**Antimony-doped crystals: substitution energy and distance to the site's neighbours**

The following table contains substitution energy and distance to the site's neighbours for 13 antimony-doped crystals. The values were calculated with VASP 6.6.1 at the PBEsol level.

```
crystal	crystal structure	defect	substitution energy (eV)	mean distance to neighbours (Å)
Be2Si2As3P	Pm	Sb-doped, cell of 32 atoms	1.2	2.625
Si7Ge	R-3m	Sb-doped, cell of 32 atoms	0.3	2.689
SnC	P3m1	Sb-doped, cell of 30 atoms	1.7	2.163
NiO	R-3m	Sb-doped, cell of 28 atoms	1.3	2.258
Ge2SiN4	R3m	Sb-doped, cell of 28 atoms	3.3	1.993
Si	R-3m	Sb-doped, −2.4% biaxial strain in the (111) plane, cell of 32 atoms	1.0	2.544
Hf3Sn3N8	R-3m	Sb-doped, cell of 28 atoms	0.8	2.154
TiSnS4	Imma	Sb-doped, cell of 36 atoms	0.5	2.565
Ni2MoSi3	R3m	Sb-doped, cell of 24 atoms	1.5	2.438
Sn3PbO4	–	Sb-doped, sheet, cell of 32 atoms	1.6	2.090
SiGeO4	Cmmm	Sb-doped, cell of 24 atoms	3.5	2.038
Mg4GeSn	P4/mmm	Sb-doped, cell of 24 atoms	-0.1	2.970
ZnS	P6_3mc	Sb-doped, cell of 48 atoms	3.2	2.540
```

Crystals with a higher substitution energy tend to have a smaller distance to the site's neighbours. An exception is formed by Sb-doped ZnS and Sb-doped Hf3Sn3N8: the substitution energy of Sb-doped ZnS (3.2 eV) is higher than that of Sb-doped Hf3Sn3N8 (0.8 eV), yet its distance to the site's neighbours (2.540 Å) is larger than that of Sb-doped Hf3Sn3N8 (2.154 Å).

The energies listed are for neutral defects, the atoms being exchanged with the pure elements.